# The minimum direct gap, electron affinity and ionisation energy of films that contain gallium

For 15 films that contain gallium, we collect here the minimum direct gap, electron affinity and ionisation energy as calculated with r2SCAN using GPAW 26.7.0. The structures used here come from a prior relaxation with PBEsol.

| crystal | crystal structure | film | minimum direct gap (eV) | electron affinity (eV) | ionisation energy (eV) |
|---|---|---|---|---|---|
| Al4Ga2Bi3Sb3(11-20) | – | 9 Å, Bi at the surface | 1.258 | 3.796 | 4.516 |
| GaIn2P3(100) | I-4m2 | 8.1 Å | 1.673 | 3.992 | 5.425 |
| AlGa2As2P(010) | Imm2 | 17.8 Å | 1.820 | 4.259 | 5.448 |
| NaLiGa2Te4(100) | I-4 | 10.1 Å | 1.818 | 3.649 | 5.455 |
| GaAs(110) | zinc blende | 4.0 Å | 2.082 | 3.617 | 5.492 |
| AlGa2AsP2(100) | I-4m2 | 5.9 Å | 0.931 | 5.018 | 5.529 |
| GaP(110) | – | 10 Å, P at the surface | 1.934 | 4.373 | 5.593 |
| GaIn4P5(100) | Imm2 | 4.1 Å | 2.014 | 3.617 | 5.631 |
| GaInP2(11-20) | P3m1 | 8.0 Å | 2.147 | 3.707 | 5.665 |
| GaAlAs2(11-20) | R3m | 4.0 Å | 2.224 | 3.672 | 5.694 |
| AlGaInP3(11-20) | P3m1 | 5.9 Å | 0.925 | 4.901 | 5.697 |
| Cs2Ga2Br3Cl3(110) | Fmm2 | 11.3 Å | 1.200 | 4.621 | 5.699 |
| Al2GaIn2P5(010) | Cm | 4.0 Å | 2.430 | 3.650 | 5.924 |
| AlGa2P3(100) | I-4m2 | 3.9 Å | 2.450 | 3.664 | 6.000 |
| AlGaS3(100) | C2/m | 15.1 Å | 1.411 | 5.270 | 6.631 |

Of all entries, AlGa2P3(100) shows the largest minimum direct gap, 2.450 eV, and AlGaInP3(11-20) the smallest, 0.925 eV. The minimum direct gap and the electron affinity tend to run counter to each other, with a larger minimum direct gap generally accompanied by a smaller electron affinity. GaInP2(11-20) does not fit this tendency: its minimum direct gap is larger than that of NaLiGa2Te4(100) (2.147 eV against 1.818 eV), yet its electron affinity is larger (3.707 eV against 3.649 eV).